**Computed bulk modulus and Debye temperature of crystals of four elements**

Each row is one of 12 crystals of four elements. The columns give the bulk modulus and Debye temperature. These are calculated values, obtained with PET-OMat-S in UPET 0.3.1.

| crystal | structure | bulk modulus (GPa) | elastic Debye temperature (K) |
|---|---|---|---|
| Al2InSb2As | P3m1 | 49 | 256 |
| AlGa2Sb2P | Imm2 | 53 | 296 |
| AlGa5Sb2As4 | P1 | 54 | 298 |
| PtGeTeS | R3m | 70 | 208 |
| InCuAgPt | Pmmm | 124 | 223 |
| VZn2BO6 | R3 | 128 | 498 |
| CoNi2Cu4Ir | Pm | 170 | 370 |
| CoNiCuIr | Pmm2 | 188 | 398 |
| Co3Ni2IrRu2 | Pmmm | 213 | 451 |
| VCo2Ni2Mo | C2 | 220 | 443 |
| TaCo3Ni3Mo | Pm | 229 | 456 |
| Zr2Hf4CN5 | Cm | 242 | 515 |

The table shows a trend. Where the bulk modulus is higher, the Debye temperature is mostly higher. VCo2Ni2Mo is an exception. Its bulk modulus is higher than that of VZn2BO6 (220 GPa against 128 GPa). Yet its Debye temperature is lower: 443 K against 498 K. The highest bulk modulus belongs to Zr2Hf4CN5 (242 GPa). The lowest bulk modulus belongs to Al2InSb2As (49 GPa).